For 14 crystals of space group R-3m, the densities were obtained from PET-MAD-S 1.6 calculations carried out in UPET, and the results are compiled below. Mean atomic masses were obtained from the formulae rather than from the calculations.

```
crystal	mean atomic mass (u)	density (g/cm³)
Ca2N	31.39	2.19
CaMgS2	32.13	2.63
Zr2Al4C5	31.86	4.39
SrMgI4	103.25	4.40
BaSiF6	34.93	4.43
TiCrC2	30.97	5.62
V5CN4	32.27	6.16
Zr2Ti3N5	39.61	6.21
TiMoC2	41.96	6.83
InAgSe2	95.16	7.04
AgSn	113.29	8.61
Hg6As3P	145.93	9.18
Zr3Hf2CN4	69.87	9.56
TiWC2	63.93	10.39
```

With 10.39 g/cm³, the density of TiWC2 is the highest in the set. The lowest density, 2.19 g/cm³, is calculated for Ca2N. In most cases, the density is higher where the mean atomic mass is higher. This tendency is not followed by SrMgI4 and Zr2Ti3N5. Although the mean atomic mass of SrMgI4 is higher (103.25 u against 39.61 u), its density of 4.40 g/cm³ is lower than the 6.21 g/cm³ of Zr2Ti3N5. The lower density of SrMgI4 compared with Zr2Ti3N5, despite its heavier atoms, is accounted for by its volume per atom, which is 39.005 Å³ against 10.583 Å³. A close match in mean atomic mass between Ca2N (31.39 u) and TiCrC2 (30.97 u) is not reflected in the density, which amounts to 2.19 g/cm³ and 5.62 g/cm³, respectively.